### Computed density of states near the Fermi level and formation energy for crystals of space group R-3c

I computed the density of states near the Fermi level and formation energy of 12 crystals of space group R-3c at the r2SCAN level with the unnamed code, and the table below summarizes the values.

| crystal | DOS within 0.2 eV of the Fermi level (states/eV per atom) | formation energy (eV/atom) |
|---|---|---|
| Ag2I3 | 1.083 | -0.33 |
| Zr3C | 0.821 | -0.49 |
| Zr3O2 | 0.191 | -2.30 |
| LiOsO3 | 0.530 | -1.46 |
| Zr3N | 0.758 | -1.03 |
| TiBiO3 | 0.374 | -2.17 |
| Mo2O3 | 0.141 | -1.87 |
| Zr3O | 0.375 | -1.53 |
| Na2Cl3 | 1.110 | -1.43 |
| Ag2Cl3 | 1.066 | -0.58 |
| Na2Br3 | 0.952 | -1.32 |
| Ag2F3 | 1.086 | -1.20 |

I obtain the highest formation energy for Ag2I3, with -0.33 eV/atom, and the lowest for Zr3O2, with -2.30 eV/atom. Looking at the densities of states near the Fermi level and formation energies together, a higher density of states near the Fermi level is mostly accompanied by a higher formation energy. For Na2Cl3 and Zr3C, the trend is reversed: Na2Cl3 has the higher density of states near the Fermi level of the two (1.110 states/eV per atom and 0.821 states/eV per atom), but the formation energy of Na2Cl3 (-1.43 eV/atom) is lower than that of Zr3C (-0.49 eV/atom). For Ag2I3 and Ag2F3 I obtain nearly equal densities of states near the Fermi level (1.083 states/eV per atom and 1.086 states/eV per atom) but distinctly different formation energies, namely -0.33 eV/atom and -1.20 eV/atom.